Here I report calculated minimum optical phonon frequency, formation energy, Fermi velocity and lattice parameter a for 8 crystals with the Heusler structure that contain iridium. All values come from PBEsol calculations carried out in VASP.

```
crystal	min. optical phonon at Γ (cm⁻¹)	formation energy (eV/atom)	mean Fermi velocity (×10⁵ m/s)	a (Å)
LiAl2Ir	210.78	-0.725	7.795	5.9945
MgIr2Si	155.78	-0.560	3.211	5.9738
LiGa2Ir	149.05	-0.512	8.154	6.0162
Ga2IrRu	142.38	-0.425	7.342	6.0022
LiIn2Ir	127.76	-0.341	8.967	6.4465
LiZn2Ir	170.15	-0.316	9.018	5.9596
TiPd2Ir	107.93	-0.233	2.740	6.1787
Ga2CuIr	96.90	-0.214	7.764	6.0164
```

- Crystals with a larger lattice parameter a tend to have a lower minimum optical phonon frequency.
- Compare LiIn2Ir and Ga2CuIr. The lattice parameter a of LiIn2Ir is larger (6.4465 Å against 6.0164 Å), but its minimum optical phonon frequency is higher (127.76 cm⁻¹ against 96.90 cm⁻¹), contrary to the tendency.
- The series LiAl2Ir 210.78 cm⁻¹, LiGa2Ir 149.05 cm⁻¹, LiIn2Ir 127.76 cm⁻¹ shows a steady decline in minimum optical phonon frequency from one member to the next.
- The mean minimum optical phonon frequency is 164.44 cm⁻¹ for the 4 crystals that contain lithium and 125.75 cm⁻¹ for those that do not.
- For LiGa2Ir and Ga2CuIr, the minimum optical phonon frequencies (149.05 cm⁻¹ and 96.90 cm⁻¹) differ clearly, although the lattice parameters a (6.0162 Å and 6.0164 Å) are nearly the same.